The density of states near the Fermi level and work function of 8 films that contain gallium were calculated with r2SCAN+rVV10, using VASP, and are collected in the table. Structural relaxation preceded the calculations and was carried out with r2SCAN.

| crystal | crystal structure | film | DOS within 0.2 eV of the Fermi level (states/eV per atom) | work function (eV) |
|---|---|---|---|---|
| GaRu3(100) | I4/mmm | 7.4 Å | 1.359 | 4.9 |
| GaInTe2(11-20) | R-3m | 8.5 Å | 0.354 | 4.8 |
| GaSb(100) | I-4m2 | 13.6 Å | 0.422 | 4.4 |
| GaNiIrBi(100) | Pmn2_1 | 7.8 Å | 0.505 | 4.4 |
| MgGaNi2(110) | Heusler | 8.3 Å | 0.478 | 4.4 |
| Ga2Au(111) | antifluorite | 7.0 Å | 0.389 | 4.3 |
| YGa3(111) | Cu3Au type | 14.6 Å | 0.331 | 4.1 |
| MgSc2Ga2(100) | P4/mbm | 7.2 Å | 0.877 | 3.7 |

GaRu3(100) has the highest density of states near the Fermi level in the table (1.359 states/eV per atom), and YGa3(111) the lowest density of states near the Fermi level (0.331 states/eV per atom). No clear relation between density of states near the Fermi level and work function is apparent in this table.